# Computed minimum optical phonon frequency and degree of spin polarisation near the Fermi level of crystals that contain ruthenium

The minimum optical phonon frequency and degree of spin polarisation near the Fermi level shown here were obtained from PBE calculations in VASP 6.6.1 for 6 crystals that contain ruthenium.

```json
[
  {"crystal": "YRu3SiSn (P-6m2)", "min. optical phonon at Γ (cm⁻¹)": -97.2, "degree of spin polarisation (%)": 12.6},
  {"crystal": "Ag3Ru (Cu3Au type)", "min. optical phonon at Γ (cm⁻¹)": 113.0, "degree of spin polarisation (%)": 17.1},
  {"crystal": "Fe2Ru (Fmmm)", "min. optical phonon at Γ (cm⁻¹)": 73.3, "degree of spin polarisation (%)": 17.4},
  {"crystal": "MnCoNiRu (Pmmm)", "min. optical phonon at Γ (cm⁻¹)": 170.6, "degree of spin polarisation (%)": 36.5},
  {"crystal": "AlCoAgRu (F-43m)", "min. optical phonon at Γ (cm⁻¹)": 140.4, "degree of spin polarisation (%)": 63.2},
  {"crystal": "TaRuPb2O6 (Fm-3m)", "min. optical phonon at Γ (cm⁻¹)": -106.8, "degree of spin polarisation (%)": 81.5}
]
```

TaRuPb2O6 had the highest degree of spin polarisation near the Fermi level of all the crystals, 81.5 %, whereas the degree of spin polarisation near the Fermi level of YRu3SiSn was the lowest, 12.6 %. I looked for a link between minimum optical phonon frequency and degree of spin polarisation near the Fermi level but found none that was clear in these data. In the table of phonon frequencies, a negative value stood for an imaginary frequency, which meant that the structure was not stable in this form.